Calculation setup: PET-OMat-S, code UPET. The table gives minimum optical phonon frequency and density for 16 crystals that contain sulfur.

```
crystal            structure  min. optical phonon at Γ (cm⁻¹)  density (g/cm³)
Ge8Se5S3                C2/m                          -117.10              5.1
Ba2SbAsS6              Fm-3m                          -148.47              4.4
ZnHg4Te3S2               R3m                            16.31              7.0
Be4Se3S                P-43m                           142.37              3.8
CdZnS2                 P-4m2                            69.32              4.4
BeSnS2                 P-4m2                           104.82              3.7
HgS                   P6_3mc                            15.04              7.2
Hf2SiGeS2              P-4m2                            94.41              8.5
TiNbS4                I4_1/a                           -41.09              3.9
Pd4Se3S5                  R3                            68.36              6.1
LiBiS2                  Amm2                          -102.51              5.1
CdGe4S5               I4/mmm                          -121.96              4.6
Mg4TeSe2S                 Pm                            47.36              3.1
RuS2                    Pnnm                           152.87              5.9
YCoS3       cubic perovskite                          -194.67              4.5
CaAl2S4               spinel                           121.95              2.5
```

In this set, minimum optical phonon frequency does not follow density in any clear way. The density of Hf2SiGeS2 is the highest in the set (8.5 g/cm³), and that of CaAl2S4 is the lowest (2.5 g/cm³). Read the minus signs in the phonon frequencies as imaginary frequencies. Where they appear, the structure is not stable in the form used for the calculation.